The table lists the Young's modulus and mean nearest-neighbour distance of 12 crystals that contain phosphorus, calculated with PBE in the unnamed plane-wave code.

| crystal | structure | Young's modulus (GPa) | mean nearest-neighbour distance (Å) |
|---|---|---|---|
| K4ZnAsP | R3m | 20 | 2.888 |
| Rb2P3 | Fmmm | 21 | 2.722 |
| Cd2Sn2AsP3 | C2 | 70 | 2.574 |
| Ta2AsP | Pc | 279 | 2.561 |
| Li2Zn2AsP | P-4m2 | 108 | 2.520 |
| Al3In3SbAs3P2 | P31m | 79 | 2.519 |
| Al6As5P | P31m | 100 | 2.442 |
| Ga6SbAs2P3 | C2 | 105 | 2.440 |
| Al3As2P | I-4m2 | 106 | 2.438 |
| Al2AsP | C2 | 109 | 2.414 |
| Al2Ga2AsP3 | R3m | 116 | 2.396 |
| GaB5P6 | P31m | 294 | 2.007 |

Of these, K4ZnAsP has the largest mean nearest-neighbour distance (2.888 Å) and GaB5P6 the smallest mean nearest-neighbour distance (2.007 Å). Crystals with a larger mean nearest-neighbour distance mostly have a lower Young's modulus. An exception: Ta2AsP has a larger mean nearest-neighbour distance than Ga6SbAs2P3 (2.561 Å against 2.440 Å), and still its Young's modulus of 279 GPa is higher than that of Ga6SbAs2P3, 105 GPa. Cd2Sn2AsP3 and Ta2AsP nearly match in mean nearest-neighbour distance (2.574 Å, 2.561 Å). In Young's modulus they clearly do not (70 GPa, 279 GPa).